**Computed band gaps for crystals of three elements**

The band gaps of 12 crystals of three elements were computed at the PBE+D3(BJ) level with GPAW. The table below gives the results. The crystal structures had been relaxed with PBE before these calculations. No calculation was needed for the mean atomic mass, which followed from the formula.

| crystal | structure | mean atomic mass (u) | band gap (eV) |
|---|---|---|---|
| KHg4As3 | P4/mmm | 133.3 | 0.0 |
| ZnCdO2 | R3m | 52.4 | 0.0 |
| Ag3Hg3Sn2 | Pmm2 | 145.3 | 0.0 |
| In3Sb2P | I-4m2 | 103.2 | 0.0 |
| Cu2SnO3 | Cc | 49.0 | 0.2 |
| In2CdSe4 | Ama2 | 94.0 | 0.5 |
| Cd3Se2S | Cc | 87.9 | 0.6 |
| Zn3Sn2O5 | Imm2 | 51.4 | 1.0 |
| Be3HgS4 | P3m1 | 44.5 | 1.1 |
| MgZnO2 | Pm | 30.4 | 1.9 |
| NaAuF4 | I4/mcm | 49.3 | 2.1 |
| NaNO3 | R-3c | 17.0 | 3.0 |

Crystals with a higher mean atomic mass mostly had a smaller band gap. In2CdSe4 (mean atomic mass 94.0 u, band gap 0.5 eV) and ZnCdO2 (mean atomic mass 52.4 u, band gap 0.0 eV) did not fit: the crystal with the higher mean atomic mass had the larger band gap. For Cu2SnO3 the mean atomic mass was 49.0 u and the band gap 0.2 eV. For NaAuF4 the mean atomic mass was close, at 49.3 u, but the band gap was 2.1 eV.